The table lists band gap and net spin moment per atom for 6 sheets that contain manganese, calculated with PBE in GPAW 26.7.0. All crystal structures come from a prior relaxation with rev-vdW-DF2.

| crystal | form | band gap (eV) | net moment per atom (μB) |
|---|---|---|---|
| MnPS3 | 2 layers | 0.0 | 1.00 |
| Mn2As3P2Cl3 | single layer | 0.0 | 0.80 |
| MnSiS3 | single layer | 0.0 | 0.48 |
| MnPtS4 | 2 layers | 0.2 | 0.50 |
| MnGeP2Se6 | single layer | 0.7 | 0.50 |
| MnSnCl6 | single layer | 1.2 | 0.62 |

No clear connection between band gap and net spin moment per atom is apparent here. The 3 crystals that contain sulfur have a mean band gap of 0.1 eV, the others one of 0.6 eV.